Computed density of states near the Fermi level and Fermi velocity for crystals that contain cobalt

Listed below are the density of states near the Fermi level and Fermi velocity of 10 crystals that contain cobalt, as calculated with PW91 in FLEUR. The geometries used here had been obtained beforehand by relaxation with PBEsol.

| crystal | DOS within 0.2 eV of the Fermi level (states/eV per atom) | mean Fermi velocity (×10⁵ m/s) |
|---|---|---|
| AlCoNiCu (I-4m2) | 1.2 | 1.86 |
| Co2NiPd (Cmmm) | 1.1 | 3.21 |
| TiZn2Co (Heusler) | 0.6 | 3.55 |
| Co3Pd (R-3m) | 1.1 | 2.96 |
| CoSi (NiAs type) | 0.5 | 5.44 |
| NbCo2Mo (P4mm) | 1.1 | 2.95 |
| CoSi2 (fluorite) | 0.3 | 7.55 |
| MnCo2Si (Heusler) | 0.3 | 5.19 |
| AlFe2Co (P4/mmm) | 0.9 | 2.48 |
| HfCoSi (half-Heusler) | 1.4 | 1.75 |

A mean density of states near the Fermi level of 0.6 states/eV per atom is obtained for the 4 crystals that contain silicon, and one of 1.0 states/eV per atom for the rest. In most cases, the density of states near the Fermi level is lower where the Fermi velocity is higher. One deviation is seen for Co2NiPd compared with AlFe2Co: the Fermi velocity is higher for Co2NiPd (3.21 ×10⁵ m/s) than for AlFe2Co (2.48 ×10⁵ m/s), whereas the density of states near the Fermi level of Co2NiPd (1.1 states/eV per atom) is higher than that of AlFe2Co (0.9 states/eV per atom).